Calculation of density and mean nearest-neighbour distance for crystals that contain zinc

For 17 crystals that contain zinc, the density and mean nearest-neighbour distance were calculated with UPET 0.3.1 at the PET-MAD-S 1.6 level. The results are given in the table. Unlike the other quantities, the mean atomic mass follows from the composition alone and was not obtained from the calculations.

```
crystal             density (g/cm³)  mean nearest-neighbour distance (Å)  mean atomic mass (u)
MgZn3Si4N8 (P1)                4.46                               1.8151                 27.80
ZnIn2SiO6 (R-3)                6.70                               1.8903                 41.91
MgZn3O4 (Pmc2_1)               5.00                               1.9676                 35.56
InGaZnO4 (R3m)                 6.40                               1.9827                 44.85
ZnPbF4 (Cmc2_1)                6.90                               2.0825                 58.10
Mg6ZnCdO8 (P4/mmm)             4.71                               2.0996                 28.23
Mg6ZnCdO8 (P2/m)               4.76                               2.1103                 28.23
Rb2SrZnF6 (P4/mmm)             4.12                               2.2905                 43.79
ZnCd2Br4F2 (Pmmm)              4.17                               2.3324                 71.98
ZnHgS2 (Pmn2_1)                6.07                               2.3871                 82.52
ZnHgS2 (P3m1)                  6.05                               2.3923                 82.52
Mg2Zn2Se3S (P3m1)              3.93                               2.4502                 56.04
Zn3P2 (P-3m1)                  5.19                               2.4628                 51.62
ZnHg3SeS3 (Pm)                 6.93                               2.4660                105.29
ZnHgTeS (P3m1)                 6.49                               2.4708                106.41
NaLaZnCd3P4 (Pm)               5.12                               2.6399                 68.84
CaZn5 (P6/mmm)                 5.96                               2.6754                 61.16
```

The extremes of the mean nearest-neighbour distance are given by CaZn5 with 2.6754 Å at the upper end and by MgZn3Si4N8 with 1.8151 Å at the lower end. Crystals with a larger mean nearest-neighbour distance tend to have a higher mean atomic mass as well. A departure from this tendency is seen for Zn3P2 and ZnCd2Br4F2. Although the mean nearest-neighbour distance of Zn3P2 (2.4628 Å) is larger than that of ZnCd2Br4F2 (2.3324 Å), its mean atomic mass is lower, at 51.62 u against 71.98 u. A further exception is observed for CaZn5 and ZnHgS2 (Pmn2_1): the mean nearest-neighbour distance of CaZn5 is larger (2.6754 Å against 2.3871 Å), but its mean atomic mass is lower than that of ZnHgS2 (Pmn2_1) (61.16 u against 82.52 u). Although Zn3P2 and ZnHg3SeS3 have almost equal mean nearest-neighbour distances (2.4628 Å and 2.4660 Å), a clear difference in the mean atomic mass is found, with 51.62 u against 105.29 u.